The table lists distance to the site's neighbours and change in volume per atom for 15 point defects in crystals that contain lithium, calculated with PBEsol in GPAW.

| crystal | crystal structure | defect | mean distance to neighbours (Å) | change in volume (%) |
|---|---|---|---|---|
| NaLiCu2Se2 | P4mm | 25% Br | 3.2974 | 18.588 |
| Li3AlH6 | R-3 | Hg-doped, cell of 40 atoms | 1.9224 | 3.208 |
| Li2Fe2AsP | P4mm | 25% Mg | 2.7631 | 1.141 |
| Li7VAs4 | C2/c | Ge-doped, cell of 24 atoms | 2.6442 | 0.845 |
| Li2GaRh | F-43m | Pd-doped, cell of 32 atoms | 2.6072 | 0.663 |
| Li6BiSb | R-3m | Sn-doped, −0.5% biaxial strain in the (0001) plane, cell of 32 atoms | 2.8247 | 0.182 |
| Li2AlInSe4 | I-4 | Ga-doped, cell of 32 atoms | 2.4233 | 0.148 |
| Li2PtH4 | I4/mmm | Ag-doped, cell of 28 atoms | 1.6892 | −0.112 |
| LiZn3 | P6_3/mmc | Cu-doped, cell of 24 atoms | 2.6591 | −1.031 |
| LiPt2S3 | R-3m | 12.5% Co | 2.1983 | −1.132 |
| LiI | wurtzite | Br-doped, cell of 36 atoms | 2.5605 | −1.351 |
| Li3In | Fm-3m | Ag-doped, cell of 32 atoms | 2.7864 | −1.395 |
| Li3Bi | P6_3/mmc | Se-doped, cell of 24 atoms | 2.9435 | −2.624 |
| Na5Li3 | Im-3m | Hf-doped, cell of 32 atoms | 3.3613 | −3.376 |
| Li2Te | antifluorite | 25% As | 2.6436 | −5.203 |

Of all entries, NaLiCu2Se2 with 25% Br has the largest change in volume per atom, 18.588 %, and Li2Te with 25% As the smallest, −5.203 %. Knowing the change in volume per atom of a crystal here says little about its distance to the site's neighbours.